### Data for crystals that contain oxygen: band gaps

The 8 crystals that contain oxygen below are listed with their band gaps, computed by PBE in FLEUR. The mean atomic mass is fixed by the formula and does not depend on the calculations.

```json
[
  {"crystal": "Ga2CO", "structure": "R3m", "mean atomic mass (u)": 42, "band gap (eV)": 0.000},
  {"crystal": "Ga2SeO2", "structure": "I4/mmm", "mean atomic mass (u)": 50, "band gap (eV)": 0.000},
  {"crystal": "Sr2TiRuO6", "structure": "I4/m", "mean atomic mass (u)": 42, "band gap (eV)": 0.000},
  {"crystal": "ScCuSO", "structure": "Pmm2", "mean atomic mass (u)": 39, "band gap (eV)": 0.215},
  {"crystal": "AlBiO3", "structure": "cubic perovskite", "mean atomic mass (u)": 57, "band gap (eV)": 1.524},
  {"crystal": "HfSn3O8", "structure": "Cmmm", "mean atomic mass (u)": 55, "band gap (eV)": 1.639},
  {"crystal": "Y2ZrHfO7", "structure": "Imma", "mean atomic mass (u)": 51, "band gap (eV)": 3.014},
  {"crystal": "Ca2Li2Mg2O5", "structure": "P-3m1", "mean atomic mass (u)": 20, "band gap (eV)": 4.029}
]
```

No trend linking mean atomic mass to band gap is evident in the data.